Calculated band gaps for 8 crystals of three elements are tabulated here. Method: PBEsol, program: SIESTA. These calculations use structures previously relaxed with r2SCAN. Mean atomic mass comes from the formula alone, not from the calculations.

```
crystal,structure,mean atomic mass (u),band gap (eV)
ZrPtSi,Pnma,105,0.0
TaNb3N4,Pmm2,64,0.0
TiMoN2,P-3m1,43,0.0
Sc2GeTe4,I-4m2,96,0.2
Al4SbP3,Amm2,40,0.3
HfSi3C4,P3m1,39,0.8
Ta3NbO10,Pmm2,57,1.6
Si5GeN8,Pm,23,3.9
```

The band gap tends to fall as the mean atomic mass rises, with some exceptions. The comparison between Sc2GeTe4 and TiMoN2 breaks the pattern. The mean atomic mass is 96 u for Sc2GeTe4 and 43 u for TiMoN2, but the band gap of Sc2GeTe4, 0.2 eV, is larger than the 0.0 eV found for TiMoN2. The 3 crystals that contain silicon have a mean band gap of 1.6 eV. The others average 0.4 eV.